The table lists substitution energy and distance to the site's neighbours for 10 point defects in crystals that contain tungsten, calculated with PET-MAD-S 1.6 in UPET.

```
crystal	crystal structure	defect	substitution energy (eV)	mean distance to neighbours (Å)
WSiC2	R3m	N-doped, cell of 28 atoms	-1.725	2.0002
W2Si3Ge	Cmmm	Nb-doped, cell of 24 atoms	-0.546	2.6285
Ta3WN4	P-6m2	V-doped, cell of 32 atoms	-0.207	2.2112
W3MoO12	P4	Nb-doped, cell of 32 atoms	-0.066	1.9213
Ta2NbWMo2	Cmm2	Hf-doped, cell of 24 atoms	0.183	2.8250
Ti2Al9W	P4/mmm	Si-doped, cell of 24 atoms	0.379	2.7916
WSi2	P6_222	Ge-doped, cell of 27 atoms	0.781	2.6343
Ti5WC6	C2/m	Cl-doped, cell of 36 atoms	0.984	2.4420
Nb2WCN2	P3m1	P-doped, cell of 24 atoms	1.215	2.3532
WMoN2	P3m1	Cl-doped, cell of 32 atoms	3.350	2.3860
```

Here the distance to the site's neighbours says little about the substitution energy. Distance to the site's neighbours ranges from 1.9213 Å for Nb-doped W3MoO12 to 2.8250 Å for Hf-doped Ta2NbWMo2. P-doped Nb2WCN2 and Cl-doped WMoN2 match in distance to the site's neighbours (2.3532 Å against 2.3860 Å) but not in substitution energy (1.215 eV against 3.350 eV). The defects carry no charge. Atoms removed or added are exchanged with the pure elements.